The density and formation energy below were calculated for 16 crystals of three elements with PBEsol, using VASP.

\begin{tabular}{lrr}
\hline
crystal & density (g/cm³) & formation energy (eV/atom) \\
\hline
Al5As4N (R3m) & 3.7 & -0.3858 \\
MgCd3Te4 (P-43m) & 5.3 & -0.4872 \\
Fe7CoPt8 (Cmmm) & 15.6 & -0.1888 \\
Nb4Al3C6 (P6\_3/mmc) & 6.1 & -0.3877 \\
NaSe3N (R-3c) & 3.5 & 0.2040 \\
VWC2 (P3m1) & 9.1 & 0.2880 \\
Ge4Te3Se (Pm) & 6.2 & -0.1221 \\
BaZn3O4 (Cmmm) & 5.4 & -1.5695 \\
Nb3WO8 (P2/m) & 7.1 & -2.4641 \\
Li3WCl6 (Fm-3m) & 3.2 & -1.0590 \\
YTaSe4 (P-4m2) & 6.9 & -0.8826 \\
Ni3Si2Ge (P2\_1/m) & 7.1 & -0.4443 \\
Li6In5Cd (P3m1) & 5.3 & -0.3236 \\
CrW3O12 (P4) & 6.3 & -2.0030 \\
GaCuF4 (Cmmm) & 4.7 & -1.9762 \\
Si3GeC4 (Amm2) & 4.0 & -0.1052 \\
\hline
\end{tabular}

No clear link between formation energy and density appears here. The highest formation energy belongs to VWC2 (0.2880 eV/atom), the lowest to Nb3WO8 (-2.4641 eV/atom). Averaged over the 3 crystals that contain oxygen, the formation energy is -2.0122 eV/atom. Over the remaining crystals it is -0.4516 eV/atom.